## Calculated change in volume per atom and distance to the site's neighbours of point defects in crystals that contain sulfur

This entry records calculated change in volume per atom and distance to the site's neighbours for 19 point defects in crystals that contain sulfur. All values were obtained with PBEsol as implemented in SIESTA.

```
crystal	crystal structure	defect	change in volume (%)	mean distance to neighbours (Å)
Zn3Al2S6	R3	4.17% P	0.191	2.3339
Rb2MnS2	Ibam	12.5% Ba	-2.619	3.4120
BaLaAlS4	P2_1/m	Sn-doped, cell of 28 atoms	2.395	2.4964
Zn4Te2SeS	P3m1	B-doped, cell of 32 atoms	-1.861	2.2568
Pb2TeS	R-3m	25% As	-3.269	3.0573
Mg3FeS8	R-3	12.5% N	-6.605	1.7167
Sn2TeS3	Ima2	8.33% Cl	0.692	2.8090
Zn4SeS3	P3m1	16.7% As	1.548	2.4760
Zn2TeS	P3m1	25% Al	3.941	2.7570
CuAsS	Pnma	25% Zn	2.190	2.4026
PbS	rock salt	C-doped, cell of 32 atoms	-2.690	2.7057
ZnHgS2	P2	16.7% I	8.322	2.9354
BaCu2S2	I4/mmm	La-doped, cell of 25 atoms	-2.444	3.1232
AgGaS2	I-42d	12.5% Pt	-1.067	2.3732
NiS	R3m	6.67% Cu	0.892	2.4028
ZnS	P6_3mc	Re-doped, cell of 36 atoms	-0.175	2.2889
In2Cu2Se3S	C2	16.7% As	-0.487	2.4789
Mg3Zn4Se4S3	Imm2	12.5% P	-0.939	2.3528
Zn3HgTe2S2	P3m1	12.5% Cl	2.362	2.7042
```

The distance to the site's neighbours and the change in volume per atom do not appear to be related in any clear way here.